## Elastic constant C12, minimum optical phonon frequency, maximum zone-centre phonon frequency without LO shift and formation energy in crystals that contain cadmium from calculations

I calculated the elastic constant C12, minimum optical phonon frequency, maximum zone-centre phonon frequency without LO shift and formation energy of 11 crystals that contain cadmium with MACE-MPA-0+D3(BJ). The program used was MACE. The results are collected in the table.

| crystal | structure | C12 (GPa) | min. optical phonon at Γ (cm⁻¹) | max. phonon at Γ, no LO shift (cm⁻¹) | formation energy (eV/atom) |
|---|---|---|---|---|---|
| ZnAl4CdO8 | F-43m | 159.10 | 156 | 809.5 | −2.7319 |
| Sc2CdSnO6 | P-6m2 | 190.58 | −223 | 623.8 | −2.3958 |
| AlInCdO4 | R3m | 110.79 | 71 | 653.1 | −2.0909 |
| HfCdCl6 | R3 | 14.36 | 42 | 312.1 | −1.7829 |
| In2CdSnO6 | P-3m1 | 123.53 | 45 | 571.1 | −1.5582 |
| CdPb3O4 | P4mm | 63.18 | 25 | 492.9 | −1.1581 |
| MgZnCdS3 | P3m1 | 48.83 | 39 | 366.0 | −0.9960 |
| Mg3Cd3Se5S | P3m1 | 42.53 | 22 | 351.1 | −0.9348 |
| Cd2PbI6 | R3m | 13.46 | 14 | 143.0 | −0.9156 |
| Mg2Cd4Te3Se3 | P3m1 | 36.08 | 19 | 292.2 | −0.6339 |
| CdPbSeS | R3m | 45.37 | 62 | 206.0 | −0.5887 |

The highest elastic constant C12 in the table belongs to Sc2CdSnO6 (190.58 GPa). The lowest elastic constant C12 belongs to Cd2PbI6 (13.46 GPa). In most cases, a higher maximum zone-centre phonon frequency without LO shift goes with a higher elastic constant C12. Comparing HfCdCl6 and CdPbSeS shows an exception. The maximum zone-centre phonon frequency without LO shift is higher for HfCdCl6 (312.1 cm⁻¹) than for CdPbSeS (206.0 cm⁻¹). The elastic constant C12, however, is lower for HfCdCl6 (14.36 GPa) than for CdPbSeS (45.37 GPa). The mean elastic constant C12 differs between two groups. It is 129.44 GPa for the 5 crystals that contain oxygen. It is 33.44 GPa for the others.

A negative entry in this table should be read as an imaginary frequency. If a structure has an imaginary frequency, it is not stable in this form.